### The minimum optical phonon frequency and maximum zone-centre phonon frequency without LO shift of crystals that contain lead

The table below lists the minimum optical phonon frequency and maximum zone-centre phonon frequency without LO shift of 10 crystals that contain lead, all calculated with PET-MAD-S 1.6 in UPET 0.3.1.

| crystal | structure | min. optical phonon at Γ (cm⁻¹) | max. phonon at Γ, no LO shift (cm⁻¹) |
|---|---|---|---|
| SnPb3Te2Se2 | Pmmm | -71.57 | 114.84 |
| ZnPb3Te4 | Cmmm | -58.13 | 123.05 |
| SiSnPb2Sb4 | I-4 | -50.91 | 177.43 |
| MgSn2Pb2Te5 | P4mm | -41.66 | 203.30 |
| CdPbS2 | P4/mmm | 18.73 | 165.80 |
| Ca2Ga3Pb3 | P-4m2 | 24.01 | 185.32 |
| Pb4SeS3 | R-3m | 34.20 | 238.48 |
| MgPbAsP | R3m | 43.20 | 315.63 |
| Si2PbN4 | Pm | 56.02 | 1010.75 |
| Ca3PbF8 | P4/mmm | 63.71 | 424.20 |

The maximum zone-centre phonon frequency without LO shift ranges from 114.84 cm⁻¹ for SnPb3Te2Se2 up to 1010.75 cm⁻¹ for Si2PbN4. The maximum zone-centre phonon frequency without LO shift and the minimum optical phonon frequency tend to rise together: a higher maximum zone-centre phonon frequency without LO shift mostly goes with a higher minimum optical phonon frequency. One case running against this is SiSnPb2Sb4, whose maximum zone-centre phonon frequency without LO shift (177.43 cm⁻¹) exceeds that of CdPbS2 (165.80 cm⁻¹) while its minimum optical phonon frequency (-50.91 cm⁻¹) is lower than that of CdPbS2 (18.73 cm⁻¹). The phonon frequencies are listed below. Bear in mind that a negative value represents an imaginary frequency, so a structure with one is not stable in this form.